### Computed mean nearest-neighbour distance, formation energy and density of states near the Fermi level of crystals that contain lithium

The following table reports calculated values of the mean nearest-neighbour distance, formation energy and density of states near the Fermi level for 10 crystals that contain lithium, obtained at the PBEsol level in GPAW.

| crystal | structure | mean nearest-neighbour distance (Å) | formation energy (eV/atom) | DOS within 0.2 eV of the Fermi level (states/eV per atom) |
|---|---|---|---|---|
| LiLa | CsCl type | 3.307 | 0.179 | 1.58 |
| LiCd7 | P-6m2 | 2.975 | −0.049 | 0.27 |
| LiZn2Ag | Heusler | 2.658 | −0.172 | 0.25 |
| Li4VH4 | I4/m | 1.916 | −0.184 | 0.05 |
| Li3Ga2Ag3 | P-6m2 | 2.772 | −0.194 | 0.34 |
| Li3In2Bi2 | C2/m | 2.806 | −0.205 | 0.30 |
| LiMgSn | P6_3/mmc | 2.922 | −0.266 | 0.42 |
| Li2InCd | Heusler | 2.851 | −0.287 | 0.28 |
| Li4Au2SnPb | R3m | 2.783 | −0.501 | 0.25 |
| LiSc2Pt | Heusler | 2.830 | −0.710 | 0.74 |

The density of states near the Fermi level spans the range from 0.05 states/eV per atom for Li4VH4 to 1.58 states/eV per atom for LiLa. Taken together, the entries show the mean nearest-neighbour distance growing with the density of states near the Fermi level in most cases, so that a higher density of states near the Fermi level mostly goes with a larger mean nearest-neighbour distance. A counterexample is provided by Li3Ga2Ag3, whose density of states near the Fermi level is higher than that of LiCd7 (0.34 states/eV per atom against 0.27 states/eV per atom) while its mean nearest-neighbour distance is smaller (2.772 Å against 2.975 Å).